## Ionisation energy and minimum direct gap for a set of films with (010) faces

For 12 films with (010) faces, the table gives the ionisation energy and minimum direct gap. These are calculated values, obtained with HSEsol in the unnamed plane-wave code. Structures were relaxed with PBEsol first, and the properties were then calculated on those fixed structures with a different method.

```
crystal             crystal structure    film  ionisation energy (eV)  minimum direct gap (eV)
TiPtSi(010)                      Pnma   3.8 Å                   4.577                     0.21
GaIn2Sb2As(010)                  Imm2  13.3 Å                   4.798                     0.55
YScN2(010)                       C2/m   8.3 Å                   3.357                     1.16
Sc3AlN4(010)                     C2/m   6.2 Å                   4.048                     2.29
In2Ag3BiO6(010)                  C2/m  15.3 Å                   5.607                     2.66
NaLi2Sc3N3Cl3(010)                 Cm   5.0 Å                   5.524                     3.08
BaSrZn2S2O2(010)                 Amm2   9.6 Å                   5.335                     3.13
ZrTiPb2O6(010)                   Amm2  12.0 Å                   6.240                     3.43
Na2Ag3Cl5(010)                   C2/m   5.9 Å                   6.294                     3.43
VTlO3(010)                       Pbcm  21.9 Å                   7.772                     3.84
NbAlO4(010)                      Pnc2   9.2 Å                   8.454                     4.30
HfTiO4(010)                        Pc  14.8 Å                   8.444                     4.62
```

Crystals with a larger minimum direct gap tend to have a higher ionisation energy as well, though the trend has exceptions. YScN2(010) runs against this trend. Its minimum direct gap is larger than that of TiPtSi(010) (1.16 eV against 0.21 eV), yet its ionisation energy is lower (3.357 eV against 4.577 eV). The minimum direct gap spans a range from 0.21 eV for TiPtSi(010) up to 4.62 eV for HfTiO4(010), which mark the smallest and largest values in the set. Among these crystals, 6 contain oxygen. Their mean minimum direct gap is 3.66 eV, while the rest have a mean minimum direct gap of 1.79 eV.